# Table of elastic constant C44, shear modulus and lattice parameter a, crystals with the rock-salt structure

For 19 crystals with the rock-salt structure, elastic constant C44, shear modulus and lattice parameter a were calculated with PET-OMat-S, using UPET 0.3.1. The results are tabulated below.

```
crystal  C44 (GPa)  shear modulus (GPa)  a (Å)
VC           199.6               215.13  4.161
NbC          114.0               149.90  4.505
HfC          153.4               168.38  4.644
NiS           24.1                41.42  4.726
TmN          133.6               135.95  4.812
TbO           54.6                76.81  4.848
LiCl          25.9                20.50  5.143
SrO           54.4                55.28  5.203
MgS           53.4                51.28  5.226
KF            13.8                16.96  5.421
ScSe          14.5                29.86  5.482
ScAs          37.1                50.32  5.491
GeSe          18.4                31.67  5.671
ZnTe          22.7                27.15  5.784
MgTe          29.9                31.80  5.972
NaBr          10.2                11.60  6.037
SnSe          11.6                22.52  6.057
LaSb          15.7                26.27  6.549
BaSe          15.2                20.70  6.687
```

A higher elastic constant C44 generally goes with a higher shear modulus, though not in every case. An exception: LiCl has a higher elastic constant C44 than ScSe (25.9 GPa, 14.5 GPa), while its shear modulus of 20.50 GPa is lower than the 29.86 GPa of ScSe. Of all entries, VC shows the highest shear modulus (215.13 GPa) and NaBr the lowest (11.60 GPa).